Here you find calculated density, volume per atom and minimum direct gap for 11 crystals that contain molybdenum. The method is r2SCAN+D3(BJ), and the program is VASP. The mean atomic mass is not a calculated result. It follows from the formula.

| crystal | structure | density (g/cm³) | volume per atom (Å³) | mean atomic mass (u) | minimum direct gap (eV) |
|---|---|---|---|---|---|
| CdMoTeO6 | P-42_1m | 5.74 | 13.88 | 48 | 3.6 |
| Mo2TeSe2S | P3m1 | 6.74 | 20.91 | 85 | 0.7 |
| WMoSeS3 | Pm | 6.79 | 18.55 | 76 | 1.6 |
| Mo2SeS3 | Pm | 5.50 | 18.46 | 61 | 1.7 |
| MoTeS | P6_3mc | 6.69 | 21.14 | 85 | 1.5 |
| W2Mo2Se3S5 | Cm | 7.00 | 18.92 | 80 | 1.7 |
| Mo4Te3SeS4 | Pm | 6.28 | 21.45 | 81 | 1.2 |
| Mo2Se3S | P2/m | 6.43 | 19.82 | 77 | 1.4 |
| VReMo2S8 | Imm2 | 5.42 | 17.52 | 57 | 1.2 |
| MoO3 | Ama2 | 3.94 | 15.17 | 36 | 3.4 |
| W2MoSe3S3 | Cm | 7.61 | 19.33 | 89 | 1.7 |

The density spans from 3.94 g/cm³ for MoO3 to 7.61 g/cm³ for W2MoSe3S3. Compare the density and mean atomic mass columns. Mostly, where the density is higher, the mean atomic mass is higher too. Take WMoSeS3 and Mo4Te3SeS4. The density of WMoSeS3 is higher (6.79 g/cm³ vs. 6.28 g/cm³), but its mean atomic mass is lower (76 u vs. 81 u). This goes against the trend. Why is Mo4Te3SeS4 less dense than WMoSeS3? Its atoms are heavier, but they take up more room: 21.45 Å³ against 18.55 Å³. Density is mean atomic mass divided by volume per atom. So the larger volume explains it. Likewise, W2Mo2Se3S5 does not follow the trend when set against MoTeS. Its density is higher (7.00 g/cm³ versus 6.69 g/cm³). But its mean atomic mass is lower (80 u versus 85 u). MoTeS has the heavier atoms, but it is the less dense crystal. The reason is the space per atom. It is 21.14 Å³ for MoTeS and 18.92 Å³ for W2Mo2Se3S5. Density is mean atomic mass over volume per atom. Split the table into two groups. The 3 crystals that contain tungsten have a mean density of 7.13 g/cm³. The rest have a mean of 5.84 g/cm³.